## Calculated transverse speed of sound and product of resistivity and mean free path of crystals that contain platinum

This table covers 15 crystals that contain platinum. For each one it gives the transverse speed of sound and product of resistivity and mean free path. We calculated these with r2SCAN, using the unnamed code.

```
crystal                transverse speed of sound (km/s)  resistivity × mean free path (×10⁻¹⁶ Ω m²)
CuPtIrRu (P4mm)                                     2.9                                         8.0
CuAgPt (half-Heusler)                               1.5                                        20.1
InPt3 (Cu3Au type)                                  2.0                                         9.6
ZrPtRuSi2 (I-4m2)                                   3.3                                        13.4
PtRhIr2 (P4mm)                                      2.9                                         4.9
Al3CoNiPt (P4mm)                                    3.1                                        12.5
TaPt3 (Cu3Au type)                                  1.9                                         8.3
PtSb (NiAs type)                                    1.7                                        10.8
Cu3Pt (Cu3Au type)                                  2.2                                         8.8
PtIrW2 (Pmm2)                                       3.0                                        10.4
AlCuPt2 (P3m1)                                      2.3                                        12.7
Cu2PtRh (I4/mmm)                                    2.1                                         6.3
PtWMo2 (P4/mmm)                                     2.8                                         6.0
PtIrWMo (Pmm2)                                      3.2                                        10.1
AlCuPt (P3m1)                                       2.3                                         8.3
```

Looking at the transverse speed of sound and the product of resistivity and mean free path together, we find no clear relation between them. The product of resistivity and mean free path is largest for CuAgPt, at 20.1 ×10⁻¹⁶ Ω m². It is smallest for PtRhIr2, at 4.9 ×10⁻¹⁶ Ω m².